Every value in the table below is a calculated one: CP2K was used with LDA to obtain the ionisation energy, electron affinity and minimum direct gap of 9 films that contain tellurium. Before these calculations, the structures had been relaxed with another method, PBE.

\begin{tabular}{lrrrrr}
\hline
crystal & crystal structure & film & ionisation energy (eV) & electron affinity (eV) & minimum direct gap (eV) \\
\hline
Bi4AsTe4I(010) & C2/m & 8.7 Å & 5.134 & 4.8 & 0.41 \\
ZnHg4Te5(100) & I-4m2 & 9.3 Å & 5.171 & 4.4 & 0.74 \\
Ge2Sb2Te5(010) & Cm & 12.2 Å & 4.863 & 4.4 & 0.56 \\
ZnCd2Hg2Te5(11-20) & R3m & 6.9 Å & 5.337 & 4.2 & 1.17 \\
Zn5Te2Se2S(11-20) & R3m & 8.3 Å & 5.605 & 3.9 & 1.66 \\
MgTe(10-10) & wurtzite & 12.0 Å & 6.147 & 3.9 & 2.23 \\
Cd3TeSeS(010) & Cm & 4.4 Å & 5.911 & 3.9 & 2.00 \\
CdPbTeSe(11-20) & R3m & 8.7 Å & 5.304 & 3.8 & 1.74 \\
Na2Bi2TeS3(010) & Cm & 4.2 Å & 5.066 & 3.2 & 1.99 \\
\hline
\end{tabular}

If you sort the table by minimum direct gap, you will find that a larger minimum direct gap generally means a smaller electron affinity. Not every pair follows this pattern. Compare MgTe(10-10) and CdPbTeSe(11-20): MgTe(10-10) has the larger minimum direct gap, 2.23 eV to 1.74 eV, and still its electron affinity, 3.9 eV, is larger than the 3.8 eV of CdPbTeSe(11-20). It helps to split the table in two. Of the crystals, 3 contain sulfur, and their mean minimum direct gap is 1.88 eV, whereas the other crystals have a mean of 1.14 eV. At one end of the range is MgTe(10-10), whose minimum direct gap is largest in the table at 2.23 eV, and at the other end is Bi4AsTe4I(010), whose minimum direct gap is smallest, at 0.41 eV.